**Band gaps of crystals that contain sulfur**

Table of band gaps, calculated with r2SCAN in Quantum ESPRESSO, covering 9 crystals that contain sulfur. All crystal structures had first been relaxed with PBEsol. Unlike the other columns, the mean atomic mass follows from the formula alone.

```
crystal                   band gap (eV)  mean atomic mass (u)
Sr4S3O (Pm-3m)                     2.54                    58
Co3S4 (Fd-3m)                      0.00                    44
YCoS3 (cubic perovskite)           0.00                    49
ZnSiS3 (Cc)                        2.93                    38
MgHgS2 (P3m1)                      1.05                    72
MgZnCd2S4 (P3m1)                   2.12                    55
Cs2SI3Br3 (R3m)                    1.08                   102
LiAgS (P4/nmm)                     1.50                    49
ZrMoCS (P3m1)                      0.00                    58
```

Between the mean atomic mass and the band gap there is no clear connection in this set.